Crystals that contain tungsten: Poisson's ratio, shear modulus, maximum zone-centre phonon frequency without LO shift and mean nearest-neighbour distance

For 10 crystals that contain tungsten, the Poisson's ratio, shear modulus, maximum zone-centre phonon frequency without LO shift and mean nearest-neighbour distance were calculated with MACE-MPA-0. The calculations were done in MACE 0.3.16. The table shows the results.

```
crystal	structure	Poisson's ratio	shear modulus (GPa)	max. phonon at Γ, no LO shift (cm⁻¹)	mean nearest-neighbour distance (Å)
WC	WC type	0.280	255.91	614.0	2.1923
W3Si5Ge	Fmm2	0.231	188.55	394.3	2.6049
HfNbWC3	P3m1	0.281	171.56	607.1	2.2275
Ta2VWC2	P3m1	0.308	125.41	604.2	2.1318
TaW2CN2	P3m1	0.337	115.06	463.5	2.1822
TiIr2W	P4/mmm	0.328	98.71	214.5	2.7378
WSiC2	Pmn2_1	0.289	89.36	669.0	1.9095
TiWO4	P2_1/c	0.316	71.68	629.6	1.9741
HfWO5	Pmn2_1	0.329	66.91	859.0	1.9189
Ti2TaAlW4	P4/mmm	0.388	44.77	288.9	2.7483
```

The mean nearest-neighbour distance and the maximum zone-centre phonon frequency without LO shift seem to move in opposite directions. There may be exceptions to this. The trend does not hold for WC and Ta2VWC2. WC has a mean nearest-neighbour distance of 2.1923 Å, while Ta2VWC2 has 2.1318 Å. However, WC has a maximum zone-centre phonon frequency without LO shift of 614.0 cm⁻¹, which is higher than the 604.2 cm⁻¹ of Ta2VWC2.